### Minimum direct gap, ionisation energy and electron affinity of films with (110) faces

Values of minimum direct gap, ionisation energy and electron affinity for 8 films with (110) faces are given below. They were computed with GPAW using LDA. Before the property calculations, each structure was relaxed with PBE.

```
crystal       crystal structure                   film  minimum direct gap (eV)  ionisation energy (eV)  electron affinity (eV)
TlI(110)              rock salt                 15.1 Å                      2.3                    5.65                     3.4
ZnS(110)            zinc blende                  7.7 Å                      2.2                    6.31                     4.1
InSb(110)           zinc blende                 11.7 Å                      0.4                    4.75                     4.4
GaCuSe2(110)              I-42d                  8.0 Å                      0.9                    5.41                     4.5
GaCuS2(110)               I-42d                  5.7 Å                      1.4                    5.60                     4.5
AlP(110)            zinc blende                  7.8 Å                      1.7                    5.93                     4.6
BN(110)                       –  9 Å, B at the surface                      2.5                    6.82                     4.7
InAs(110)           zinc blende                 13.1 Å                      0.4                    5.05                     4.7
```

The highest ionisation energy in the table is that of BN(110) (6.82 eV), the lowest that of InSb(110) (4.75 eV). The data show a general tendency for ionisation energy to increase as minimum direct gap increases. TlI(110) and ZnS(110) do not follow this tendency. The minimum direct gap of TlI(110) is larger (2.3 eV vs. 2.2 eV), yet its ionisation energy is lower than that of ZnS(110) (5.65 eV vs. 6.31 eV).